# Calculated band gap, volume per atom and effective hole mass for crystals that contain tellurium

This entry recorded the band gap, volume per atom and effective hole mass of 6 crystals that contain tellurium. All values were calculated at the r2SCAN level with VASP.

| crystal | band gap (eV) | volume per atom (Å³) | hole mass (mₑ) |
|---|---|---|---|
| MgCdHgTe3 (C222) | 1.003 | 34.824 | 0.23 |
| Cd6Te5S (P-4m2) | 1.069 | 33.428 | 0.23 |
| Mg2ZnCd3Te6 (C222) | 1.802 | 33.542 | 0.32 |
| Be4TeSe3 (P-43m) | 2.492 | 18.571 | 0.34 |
| Li2CdGeTe4 (I-42m) | 1.076 | 31.174 | 0.37 |
| Mg7Te5SeS (Cm) | 2.712 | 30.682 | 0.72 |

Of the crystals listed, MgCdHgTe3 had the largest volume per atom, 34.824 Å³, and Be4TeSe3 had the smallest volume per atom, 18.571 Å³. A larger band gap mostly went together with a smaller volume per atom. The tendency did not hold for Mg2ZnCd3Te6 and Cd6Te5S. With a larger band gap (1.802 eV against 1.069 eV), Mg2ZnCd3Te6 nevertheless had the larger volume per atom of the two (33.542 Å³ against 33.428 Å³). Taken separately, the 3 crystals that contain magnesium averaged 33.016 Å³ in volume per atom, while the others averaged 27.724 Å³.